What follows are the calculated Fermi velocity, net spin moment per atom, density of states near the Fermi level and degree of spin polarisation near the Fermi level of 6 crystals of space group P4/mmm. The method was r2SCAN, and the program was VASP. These calculations start from structures relaxed with PBE.

| crystal | mean Fermi velocity (×10⁵ m/s) | net moment per atom (μB) | DOS within 0.2 eV of the Fermi level (states/eV per atom) | degree of spin polarisation (%) |
|---|---|---|---|---|
| Al2CoNi | 6.525 | 0.183 | 0.35 | 21.2 |
| LiNiO2 | 3.857 | 0.395 | 0.36 | 11.8 |
| NiPt2Ru | 2.698 | 0.482 | 1.07 | 30.0 |
| TiCrN2 | 5.968 | 0.643 | 0.31 | 17.0 |
| MgFeO2 | 4.465 | 0.868 | 0.28 | 61.5 |
| FePbO2 | 3.329 | 0.910 | 0.27 | 56.0 |

Crystals with a higher density of states near the Fermi level tend to have a smaller net spin moment per atom. Compare NiPt2Ru with Al2CoNi. The density of states near the Fermi level is 1.07 states/eV per atom for NiPt2Ru and 0.35 states/eV per atom for Al2CoNi. The net spin moment per atom is 0.482 μB for NiPt2Ru and 0.183 μB for Al2CoNi. So NiPt2Ru has the higher density of states near the Fermi level but the larger net spin moment per atom. The mean net spin moment per atom comes to 0.353 μB for the 3 crystals that contain nickel. It comes to 0.807 μB for all the others. FePbO2 has the largest net spin moment per atom in the table. The smallest belongs to Al2CoNi.